**Mean nearest-neighbour distance and band gap for a set of crystals that contain selenium**

For 8 crystals that contain selenium, the table gives mean nearest-neighbour distance and band gap as calculated with PBE in VASP.

```
crystal              mean nearest-neighbour distance (Å)  band gap (eV)
SnBi2SeS2 (Immm)                                   2.944          0.000
TaSbSe5 (Pm)                                       2.512          0.000
NaSc2AgTeSe3 (Pmmm)                                2.820          0.000
Co2SeS (P-4m2)                                     2.160          0.000
GaGeBiSe4 (I-4m2)                                  2.741          0.000
Pd4Se7S (R3)                                       2.456          0.000
PdSeS (P2_13)                                      2.346          0.000
ZnCd4Se5 (R3m)                                     2.622          0.503
```

At 2.944 Å, the mean nearest-neighbour distance of SnBi2SeS2 is the largest in the table. At 2.160 Å, that of Co2SeS is the smallest. The band gap does not follow the mean nearest-neighbour distance in any clear way here.